### Elastic constant C44, elastic constant C33 and estimated Vickers hardness for a set of crystals of space group P3m1 that contain arsenic

The table below lists the elastic constant C44, elastic constant C33 and estimated Vickers hardness of 11 crystals of space group P3m1 that contain arsenic, calculated with PBE in GPAW 26.7.0.

| crystal | C44 (GPa) | C33 (GPa) | estimated Vickers hardness (GPa) |
|---|---|---|---|
| AlBAs2 | 46.4 | 230.64 | 8.73 |
| AlBSbAs | 40.0 | 195.14 | 8.04 |
| GaAlAs2 | 31.6 | 139.99 | 5.85 |
| Al2InAs3 | 30.1 | 121.81 | 5.17 |
| AlGaSbAs | 26.8 | 119.19 | 5.00 |
| Al2SbAs | 26.4 | 121.33 | 4.88 |
| Al3Sb2As | 28.0 | 109.37 | 4.76 |
| AlInAs2 | 25.5 | 120.62 | 4.67 |
| In3AsP2 | 25.6 | 104.86 | 4.34 |
| In2AsP | 22.9 | 108.54 | 4.14 |
| GaInSbAs | 21.3 | 102.42 | 3.98 |

A higher elastic constant C44 generally goes together with a higher estimated Vickers hardness in this table. Comparing Al3Sb2As with AlGaSbAs gives a counterexample. The elastic constant C44 is higher for Al3Sb2As (28.0 GPa against 26.8 GPa), while the estimated Vickers hardness is lower (4.76 GPa against 5.00 GPa). AlBAs2 shows the highest estimated Vickers hardness, 8.73 GPa, whereas GaInSbAs shows the lowest, 3.98 GPa.